### The distance to the site's neighbours and change in volume per atom of point defects in crystals that contain selenium

For 15 point defects in crystals that contain selenium, the distance to the site's neighbours and change in volume per atom were calculated with rVV10 in the unnamed plane-wave code, and the results are collected in the following table.

```
crystal      crystal structure                      defect  mean distance to neighbours (Å)  change in volume (%)
W2SeS3                    P3m1   I-doped, cell of 24 atoms                            2.866                 3.763
Hf3WSe8                   Pmm2  Bi-doped, cell of 24 atoms                            3.234                 1.127
WMo3Te6Se2                P3m1                    11.1% Al                            2.794                 1.115
NbSn2Se3S3                P3m1  Te-doped, cell of 36 atoms                            2.877                 1.042
InSe                       R3m  Ca-doped, cell of 28 atoms                            2.883                 0.872
Zr3TiSe3S5                P3m1                    6.67% Cl                            2.731                 0.641
SnSb2Te2Se2                R3m                    12.5% Pb                            3.010                 0.123
InBi3Se6                    Cm  Hf-doped, cell of 30 atoms                            2.746                -0.123
W2Se3S                    P3m1   P-doped, cell of 24 atoms                            2.446                -0.281
Pt5Te2Se8                 P3m1   P-doped, cell of 60 atoms                            2.462                -0.419
W3MoTe4Se4                  Pm  Ta-doped, cell of 24 atoms                            2.759                -0.526
PtSe2                CdI2 type  Ru-doped, cell of 27 atoms                            2.528                -1.114
MoSeS                    P-6m2  Cl-doped, cell of 24 atoms                            2.526                -1.180
Ge2SeS                      Pm                      25% As                            2.566                -1.336
PdSeS                   P2_1/c  As-doped, cell of 24 atoms                            2.448                -3.127
```

The distance to the site's neighbours ranges from 2.446 Å for P-doped W2Se3S to 3.234 Å for Bi-doped Hf3WSe8. The distance to the site's neighbours and the change in volume per atom are broadly related in the same sense, a larger distance to the site's neighbours usually going with a larger change in volume per atom. An exception is provided by Ge2SeS with 25% As and P-doped W2Se3S. The distance to the site's neighbours is larger for Ge2SeS with 25% As, at 2.566 Å compared with 2.446 Å, yet the change in volume per atom of Ge2SeS with 25% As is smaller, at -1.336 % compared with -0.281 %. SnSb2Te2Se2 with 12.5% Pb and WMo3Te6Se2 with 11.1% Al constitute a further case in which the tendency is not obeyed. Despite the larger distance to the site's neighbours of SnSb2Te2Se2 with 12.5% Pb (3.010 Å, as against 2.794 Å), the change in volume per atom calculated for SnSb2Te2Se2 with 12.5% Pb, 0.123 %, is smaller than the 1.115 % of WMo3Te6Se2 with 11.1% Al. The crystals P-doped W2Se3S and As-doped PdSeS have nearly the same distance to the site's neighbours (2.446 Å and 2.448 Å), yet their changes in volume per atom differ clearly (-0.281 % and -3.127 %).